The 7 crystals of space group P2_1 that contain nickel in the following table were each treated with PBEsol in the unnamed plane-wave code, and the table shows the calculated lattice parameter b, lattice parameter c, mean nearest-neighbour distance and density.

| crystal | b (Å) | c (Å) | mean nearest-neighbour distance (Å) | density (g/cm³) |
|---|---|---|---|---|
| CoNiSi2 | 4.419 | 4.4222 | 2.32 | 6.7 |
| CoNiSiGe | 4.498 | 4.5252 | 2.35 | 7.9 |
| Al2CoNi | 4.558 | 4.5688 | 2.38 | 6.0 |
| Ni2SiGe | 4.520 | 4.6005 | 2.36 | 7.6 |
| NiPdSi2 | 4.848 | 4.6494 | 2.40 | 7.3 |
| Al2NiPt | 4.761 | 4.7313 | 2.46 | 9.6 |
| Ni2BiAsP2 | 5.802 | 5.7645 | 2.32 | 8.0 |

On the whole, the lattice parameter b is larger where the lattice parameter c is larger. The trend does not hold everywhere. Compare Ni2SiGe and Al2CoNi, with a lattice parameter c of 4.6005 Å and 4.5688 Å respectively. Although Ni2SiGe has the larger lattice parameter c, its lattice parameter b of 4.520 Å is smaller than the 4.558 Å found for Al2CoNi.